Young's modulus and electron mean free path at 300 K for a set of crystals that contain hafnium

Below are the Young's modulus and electron mean free path at 300 K for 13 crystals that contain hafnium, calculated with PBEsol as implemented in the unnamed plane-wave code.

| crystal | Young's modulus (GPa) | electron mean free path at 300 K (nm) |
|---|---|---|
| HfNbV2N4 (P3m1) | 458.87 | 8 |
| Zr2HfC (P6_3/mmc) | 193.32 | 8 |
| HfNbMo2N4 (P2/m) | 486.36 | 4 |
| HfNb2WN4 (P-6m2) | 462.88 | 4 |
| HfTiC2 (P4/nmm) | 444.09 | 18 |
| HfN (NiAs type) | 440.69 | 10 |
| HfTi2CN2 (I4mm) | 473.89 | 6 |
| HfTi2TaN4 (Pmm2) | 409.89 | 6 |
| HfMoSi4 (P4/mmm) | 321.13 | 10 |
| HfTi2C3 (Immm) | 442.32 | 19 |
| HfTiN2 (P4/mmm) | 445.16 | 4 |
| HfTaVN3 (P-6) | 395.64 | 5 |
| HfNbGe2 (P4/mmm) | 144.37 | 2 |

Looking at the electron mean free path at 300 K, the extremes are HfTi2C3 at 19 nm and HfNbGe2 at 2 nm. In this table the electron mean free path at 300 K and the Young's modulus show no clear relation to each other. Averaged over the 4 entries that contain carbon, the electron mean free path at 300 K is 13 nm, while the remaining crystals average 6 nm.